This memo covers 10 point defects in crystals that contain gallium. Their maximum gap near the Fermi level, maximum shift of a host atom and defect formation energy come from PBEsol calculations run in VASP and are given in the table that follows.

<table>
<tr><th>crystal</th><th>crystal structure</th><th>defect</th><th>max. gap near the Fermi level (eV)</th><th>max. shift of a host atom (Å)</th><th>defect formation energy (eV)</th></tr>
<tr><td>GaIn3P4</td><td>P-43m</td><td>He interstitial, cell of 33 atoms</td><td>0.810</td><td>0.03</td><td>0.639</td></tr>
<tr><td>GaP</td><td>wurtzite</td><td>Ga vacancy, cell of 35 atoms</td><td>1.138</td><td>0.24</td><td>4.197</td></tr>
<tr><td>Ga3In2N5</td><td>C2</td><td>N vacancy (site 1 of 3), cell of 29 atoms</td><td>1.529</td><td>0.30</td><td>2.877</td></tr>
<tr><td>GaIn3Cu4O8</td><td>P-3m1</td><td>Cu vacancy (site 2 of 2), cell of 47 atoms</td><td>0.374</td><td>0.13</td><td>1.186</td></tr>
<tr><td>AlGa3As3P</td><td>R3m</td><td>P-on-As antisite (next to 1 Al and 3 Ga), cell of 32 atoms</td><td>0.931</td><td>0.08</td><td>−0.178</td></tr>
<tr><td>Ga3AsP2</td><td>P-4m2</td><td>Ga vacancy (site 3 of 4), cell of 23 atoms</td><td>1.075</td><td>0.14</td><td>4.268</td></tr>
<tr><td>Sc3GaInN5</td><td>Cm</td><td>N interstitial, cell of 31 atoms</td><td>0.364</td><td>0.70</td><td>2.541</td></tr>
<tr><td>Zn2AlGa3O8</td><td>R-3m</td><td>O vacancy (next to 3 Ga and 1 Zn), cell of 27 atoms</td><td>1.451</td><td>0.34</td><td>4.938</td></tr>
<tr><td>GaAlN2</td><td>P3m1</td><td>Ga interstitial, cell of 37 atoms</td><td>1.247</td><td>0.87</td><td>9.003</td></tr>
<tr><td>AlGaO3</td><td>Cm</td><td>Ga vacancy (4-fold site), cell of 29 atoms</td><td>2.989</td><td>0.14</td><td>9.403</td></tr>
</table>

The table shows a positive tendency between defect formation energy and maximum gap near the Fermi level. A higher defect formation energy mostly comes with a larger maximum gap near the Fermi level. A counterexample: the N interstitial in Sc3GaInN5 (defect formation energy 2.541 eV, maximum gap near the Fermi level 0.364 eV) and the P-on-As antisite in AlGa3As3P (defect formation energy −0.178 eV, maximum gap near the Fermi level 0.931 eV). The defect formation energy of the N interstitial in Sc3GaInN5 is higher, yet its maximum gap near the Fermi level is smaller. The Ga vacancy in Ga3AsP2 and the N vacancy in Ga3In2N5 are a further exception. The defect formation energy is higher for the Ga vacancy in Ga3AsP2 (4.268 eV) than for the N vacancy in Ga3In2N5 (2.877 eV), but the maximum gap near the Fermi level does not follow, since 1.075 eV for the Ga vacancy in Ga3AsP2 is smaller than 1.529 eV for the N vacancy in Ga3In2N5. Averaged over the 4 crystals that contain aluminium, the maximum gap near the Fermi level is 1.655 eV, compared with 0.882 eV for the remaining crystals. Of the crystals listed, the Ga vacancy in AlGaO3 has the largest maximum gap near the Fermi level (2.989 eV) and the N interstitial in Sc3GaInN5 has the smallest maximum gap near the Fermi level (0.364 eV).

The defect energies are for neutral defects, with atoms exchanged against the pure elements.